# Table of degree of spin polarisation near the Fermi level and maximum atomic spin moment for crystals that contain silver

For 14 crystals that contain silver I ran PBEsol calculations in GPAW 26.7.0. The table shows the resulting degree of spin polarisation near the Fermi level and maximum atomic spin moment.

| crystal | structure | degree of spin polarisation (%) | max. spin moment of an atom (μB) |
|---|---|---|---|
| MnNiAgGe | F-43m | 3.1 | 3.5 |
| TiAg3 | I4/mmm | 13.9 | 0.3 |
| LaMnAg2 | P4/mmm | 18.7 | 3.8 |
| CoAgPtRu | Pmmm | 27.5 | 1.8 |
| CoAg4PdSn2 | Pm | 31.6 | 1.1 |
| Fe2CoAg | Cmmm | 45.4 | 2.7 |
| NiAg2Rh | P4/mmm | 51.0 | 0.6 |
| NbCoAgRu | Pmmm | 64.0 | 0.8 |
| Co2AgSn | Pmm2 | 64.5 | 1.3 |
| Co2CuAg3 | P2/m | 66.5 | 1.7 |
| Co2Ag | I4/mcm | 66.6 | 1.8 |
| InCo3CuAg | P3m1 | 66.9 | 1.4 |
| Co4AgPdSn2 | R3m | 70.5 | 1.6 |
| Rb2MnAgF6 | Fm-3m | 100.0 | 3.7 |

I get the highest degree of spin polarisation near the Fermi level for Rb2MnAgF6, 100.0 %, and the lowest degree of spin polarisation near the Fermi level for MnNiAgGe, 3.1 %. I can't see any clear relation between the maximum atomic spin moment and the degree of spin polarisation near the Fermi level in this table.